Using PET-OMAD-S in UPET, we obtain the density and Debye temperature of 16 crystals of four elements. The table below lists the results.

```
crystal             density (g/cm³)  elastic Debye temperature (K)
HfAlIrRu (F-43m)              13.76                          386.9
ZnWPb2O6 (Fm-3m)               9.94                          311.4
Sr2Hf2Pb2As (Cc)               8.81                          176.1
La3Ge2N3O4 (I-4m2)             7.34                          538.6
AgSbTeSe (R3m)                 7.31                          192.5
YSc2In2N5 (Amm2)               6.40                          594.4
Cd2HgSe2S (Imm2)               6.27                          170.7
Ag6AsPTe8 (Pm)                 6.15                          140.3
Rb2NbSbO6 (Fm-3m)              6.12                          597.3
GaAg2BSe4 (I-4)                5.94                          206.2
Ga5InAs4N2 (Pm)                5.71                          341.5
Zn6Te4SeS (C222)               5.51                          242.0
AlGa2In3As6 (P31m)             5.21                          267.7
Si3GeSnC3 (Cm)                 4.70                          603.5
NaLi2AgS2 (P-4m2)              3.19                          262.3
ScAl2B5P8 (Cm)                 2.86                          616.5
```

Comparing the density with the Debye temperature, we see no consistent pattern in this table. Although La3Ge2N3O4 and AgSbTeSe share almost the same density (7.34 g/cm³ and 7.31 g/cm³), their Debye temperature is clearly different, 538.6 K and 192.5 K.